Films with (11-20) faces that contain sulfur compared by surface energy, band gap, ionisation energy and electron affinity

For 6 films with (11-20) faces that contain sulfur, the surface energy, band gap, ionisation energy and electron affinity shown below come from calculations with PBE+D3(BJ), run in SIESTA.

| crystal | crystal structure | film | surface energy (J/m²) | band gap (eV) | ionisation energy (eV) | electron affinity (eV) |
|---|---|---|---|---|---|---|
| Ba2SO(11-20) | R-3m | 6.2 Å | 0.951 | 1.55 | 2.79 | 1.242 |
| CdHgS2(11-20) | P3m1 | 8.4 Å | 0.450 | 1.59 | 6.02 | 4.422 |
| ZnHgSeS(11-20) | P3m1 | 8.3 Å | 0.432 | 1.62 | 5.96 | 4.331 |
| Cd2SeS(11-20) | P3m1 | 6.4 Å | 0.500 | 2.01 | 5.96 | 3.944 |
| MgCdSeS(11-20) | P3m1 | 8.3 Å | 0.589 | 2.45 | 6.23 | 3.781 |
| CdZnS2(11-20) | R3m | 4.0 Å | 0.532 | 2.62 | 6.16 | 3.544 |

As a rule, ionisation energy and band gap rise together in this table. Not every pair fits. With an ionisation energy of 6.02 eV, CdHgS2(11-20) is ahead of Cd2SeS(11-20) at 5.96 eV, but its band gap of 1.59 eV is smaller than the 2.01 eV of Cd2SeS(11-20). CdZnS2(11-20) tops the list for band gap with 2.62 eV, while Ba2SO(11-20) comes last with 1.55 eV.